### The band gap and volume per atom of crystals that contain germanium

I ran PBEsol calculations in the unnamed plane-wave code for 7 crystals that contain germanium, and the table collects the resulting band gap and volume per atom. No calculation lies behind the mean atomic mass. The formula fixes it.

```
crystal           band gap (eV)  mean atomic mass (u)  volume per atom (Å³)
GeH2 (I4/mmm)              0.00                 24.88                  9.23
Si3Ge (R3m)                0.51                 39.22                 20.66
Si3Ge (R-3m)               0.32                 39.22                 20.64
SiGe (P-6m2)               0.28                 50.36                 21.25
SiGe (Pmma)                0.29                 50.36                 21.31
FeGe (C2/m)                0.00                 64.24                 13.16
HfGe (CsCl type)           0.00                125.56                 17.99
```

- Splitting the table in two, I get a mean band gap of 0.35 eV for the 4 crystals that contain silicon and of 0.00 eV for the rest.
- I see a general tendency for the volume per atom to be larger when the band gap is larger. It is a tendency, not a law.
- The tendency does not hold for Si3Ge (R3m) compared with SiGe (Pmma). Although the band gap of Si3Ge (R3m) is larger (0.51 eV against 0.29 eV), its volume per atom, 20.66 Å³, is smaller than the 21.31 Å³ of SiGe (Pmma).

Band gaps calculated with PBEsol are usually smaller than measured ones.